The following table summarises the elastic constant C12 and maximum zone-centre phonon frequency without LO shift obtained so far for 13 crystals of space group P3m1 that contain gold. Every value comes from a calculation with MACE-MPA-0, run in MACE.

```
crystal       C12 (GPa)  max. phonon at Γ, no LO shift (cm⁻¹)
AlAuSe2            37.0                                 375.2
Co2Au4Pd3Sb3       96.2                                 246.4
GaAuSe2            37.3                                 229.1
Al2Cu2Ag2Au3      103.6                                 225.0
In2Ni2Au           90.9                                 203.6
In4Co3Au           59.8                                 201.4
Cu3Au3Sn5Sb        65.5                                 200.8
InAuSe2            51.4                                 183.0
In3NiAg2Au9        91.0                                 170.8
In2Au4Pd3Sb3       72.7                                 163.6
In2Cu2Ag2Au3       94.7                                 149.8
Cu5AuI6            30.1                                 145.8
AuPd3SnBi          94.7                                 130.6
```

- The highest elastic constant C12 in the table belongs to Al2Cu2Ag2Au3 (103.6 GPa), and the lowest to Cu5AuI6 (30.1 GPa).
- We see no clear relation between the elastic constant C12 and the maximum zone-centre phonon frequency without LO shift in this table.
- The mean elastic constant C12 of the 3 crystals that contain selenium is 41.9 GPa. The crystals that remain have a mean elastic constant C12 of 79.9 GPa.